**Table of transverse speed of sound, elastic constant C12 and Poisson's ratio for crystals of four elements**

For 7 crystals of four elements I computed transverse speed of sound, elastic constant C12 and Poisson's ratio at the rigid-ion Morse level in LAMMPS 22 Jul 2025. The table gives the values.

| crystal | structure | transverse speed of sound (km/s) | C12 (GPa) | Poisson's ratio |
|---|---|---|---|---|
| BaSr2Ge3O9 | P4/mmm | 4.0 | 161.27 | 0.275 |
| Mg2ZrTiO6 | P4/mmm | 5.0 | 147.71 | 0.275 |
| Mg4SiGeO8 | F-43m | 4.8 | 125.40 | 0.281 |
| Ca2TiSnO6 | Fm-3m | 4.5 | 104.07 | 0.261 |
| Ba7CaSn8O24 | Pm-3m | 3.6 | 97.04 | 0.254 |
| Ba4ZrSn3O12 | Im-3m | 3.7 | 95.17 | 0.252 |
| Li2ZrSiO5 | P4/nmm | 5.1 | 68.53 | 0.270 |

Of all the crystals, BaSr2Ge3O9 has the highest elastic constant C12, at 161.27 GPa, and Li2ZrSiO5 has the lowest, at 68.53 GPa. The Poisson's ratio and the elastic constant C12 tend to rise together: a higher Poisson's ratio usually comes with a higher elastic constant C12. Li2ZrSiO5 and Ba7CaSn8O24 are an exception. Li2ZrSiO5 has the higher Poisson's ratio (0.270 against 0.254). Yet its elastic constant C12 is lower, at 68.53 GPa against 97.04 GPa.